# Table of films with (10-10) faces with their minimum direct gap, surface energy, electron affinity and ionisation energy

Here are 7 films with (10-10) faces with their minimum direct gap, surface energy, electron affinity and ionisation energy. The values come from PBE calculations run in SIESTA 5.4.2.

```
crystal,crystal structure,film,minimum direct gap (eV),surface energy (J/m²),electron affinity (eV),ionisation energy (eV)
ZnTe(10-10),wurtzite,15.1 Å,1.542,0.2,3.7,5.29
GaN(10-10),wurtzite,8.3 Å,1.585,1.6,4.1,5.63
InP(10-10),wurtzite,3.6 Å,1.872,0.4,3.3,5.17
MgTe(10-10),P6_422,10.3 Å,1.956,0.4,3.7,5.60
AlP(10-10),wurtzite,6.7 Å,2.129,0.8,3.7,5.59
AlN(10-10),wurtzite,5.4 Å,2.716,2.2,3.0,5.66
YF3(10-10),P-3m1,6.8 Å,7.370,0.3,1.5,8.68
```

Going up in ionisation energy, the minimum direct gap mostly goes up as well: a higher ionisation energy tends to come with a larger minimum direct gap. GaN(10-10) doesn't fit that tendency. Its ionisation energy is higher than that of AlP(10-10) (5.63 eV against 5.59 eV), yet its minimum direct gap is smaller (1.585 eV against 2.129 eV). Of all the crystals listed, YF3(10-10) has the highest ionisation energy and InP(10-10) the lowest ionisation energy: 8.68 eV and 5.17 eV, respectively.